# A survey of phosphorus-doped crystals that contain oxygen: computed gap between filled and empty levels and maximum atomic spin moment

Gathered in the table are 13 phosphorus-doped crystals that contain oxygen, together with their gap between filled and empty levels and maximum atomic spin moment as calculated with VASP using r2SCAN. Before these calculations, all structures were relaxed using PBEsol.

```
crystal    crystal structure                     defect  gap between filled and empty levels (eV)  max. spin moment of an atom (μB)
GeO2                P4_2/mnm  P-doped, cell of 24 atoms                                     0.714                             0.436
GeSnO4                  Cmmm  P-doped, cell of 24 atoms                                     0.404                             0.430
SnSiO4                  P2_1  P-doped, cell of 24 atoms                                     1.858                             0.398
ZnO                 P4_2/mnm  P-doped, cell of 32 atoms                                     0.163                             0.282
GdTaO4                  C2/c  P-doped, cell of 24 atoms                                     0.698                             6.798
Al2O3                   R-3c  P-doped, cell of 40 atoms                                     1.506                             0.362
Na14Mn2O9                P-3  P-doped, cell of 25 atoms                                     0.000                             4.011
HfSiO4                 P-6m2  P-doped, cell of 36 atoms                                     1.647                             0.354
SiO2                      P1  P-doped, cell of 24 atoms                                     2.182                             0.383
Cs3AlO3               P2_1/c  P-doped, cell of 28 atoms                                     1.004                             0.336
SrTiO3      cubic perovskite  P-doped, cell of 40 atoms                                     0.000                             0.330
Mg2TiO4                 Imma  P-doped, cell of 28 atoms                                     0.139                             0.351
MgO                rock salt  P-doped, cell of 32 atoms                                     0.000                             0.315
```

Knowing the maximum atomic spin moment of a crystal in this set says little about its gap between filled and empty levels, since the two vary without any evident pattern.